**Crystals of three elements: computed volume per atom, density, formation energy and Fermi velocity**

For 8 crystals of three elements, the volume per atom, density, formation energy and Fermi velocity were calculated with PBEsol using VASP. The values are given below.

```
crystal           volume per atom (Å³)  density (g/cm³)  formation energy (eV/atom)  mean Fermi velocity (×10⁵ m/s)
TaWMo2 (Heusler)                15.897            14.54                      -0.139                            7.35
Co2PtRh (P2/m)                  13.018            13.26                       0.193                            2.36
Ti2CuIr (P4/mmm)                14.234            10.25                      -0.483                            2.09
AlNiRu2 (F-43m)                 12.827             9.32                      -0.081                            1.62
Zn2InHg (F-43m)                 19.965             9.28                       0.176                           16.10
ScTaGa2 (Pmm2)                  17.718             8.56                      -0.228                            3.08
ScNbGa2 (P4/mmm)                16.807             6.85                      -0.437                            2.92
Zr2PC (R-3m)                    15.267             6.13                      -1.161                            6.23
```

Fermi velocity and volume per atom follow each other loosely: the crystals with a higher Fermi velocity are mostly those with a larger volume per atom. Exceptions exist, such as TaWMo2 compared with ScTaGa2. The Fermi velocity of TaWMo2 (7.35 ×10⁵ m/s) is higher than that of ScTaGa2 (3.08 ×10⁵ m/s), but its volume per atom (15.897 Å³) is smaller than 17.718 Å³. The largest volume per atom in the table is found for Zn2InHg (19.965 Å³), and the smallest volume per atom for AlNiRu2 (12.827 Å³).